## Crystals that contain vanadium: formation energy, bulk modulus and shear modulus

The values in the following table, the formation energy, bulk modulus and shear modulus of 10 crystals that contain vanadium, were obtained from r2SCAN calculations in VASP 6.6.1.

| crystal | structure | formation energy (eV/atom) | bulk modulus (GPa) | shear modulus (GPa) |
|---|---|---|---|---|
| V2FeW | Heusler | 0.029 | 250 | 120 |
| VSi | rock salt | 0.024 | 146 | 27 |
| VFeSb | half-Heusler | -0.117 | 176 | 69 |
| VNi2 | Immm | -0.226 | 232 | 91 |
| V2Al | I4/mmm | -0.228 | 161 | 98 |
| VAl3 | I4/mmm | -0.346 | 132 | 111 |
| VN | NiAs type | -1.252 | 342 | 220 |
| MgVO3 | Cmcm | -2.856 | 122 | 36 |
| ZrVF6 | Fm-3m | -3.687 | 85 | 35 |
| HfVF6 | Fm-3m | -3.743 | 87 | 36 |

On the whole, the shear modulus is higher where the bulk modulus is higher, although the rule is not strict. VFeSb and VAl3 provide a counterexample. The bulk modulus of VFeSb is higher (176 GPa against 132 GPa), but the shear modulus of VFeSb is lower (69 GPa against 111 GPa). At 342 GPa, the bulk modulus of VN is the highest in the table. At the other end stands ZrVF6, whose bulk modulus of 85 GPa is the lowest.